# Band gaps of crystals of space group P6_3mc that contain carbon

For 8 crystals of space group P6_3mc that contain carbon, the table reports band gaps as obtained from calculations with LDA. These calculations were carried out in FLEUR. The geometries used here come from an earlier relaxation with PBE. The column of mean atomic masses is derived from the formulas, not from the calculations.

```
crystal  mean atomic mass (u)  band gap (eV)
WC                         98           0.00
HfC                        95           0.70
WSiC2                      59           0.00
ZrC                        52           0.00
SiSnC2                     43           1.08
MoSiC2                     37           0.00
TiSiC2                     25           1.11
SiC                        20           2.17
```

Crystals with a higher mean atomic mass tend to have a smaller band gap. A counterexample is found in HfC and MoSiC2. With 95 u against 37 u, HfC has the higher mean atomic mass. With 0.70 eV against 0.00 eV, its band gap is still larger than that of MoSiC2. A known tendency of LDA is to give band gaps below the measured ones.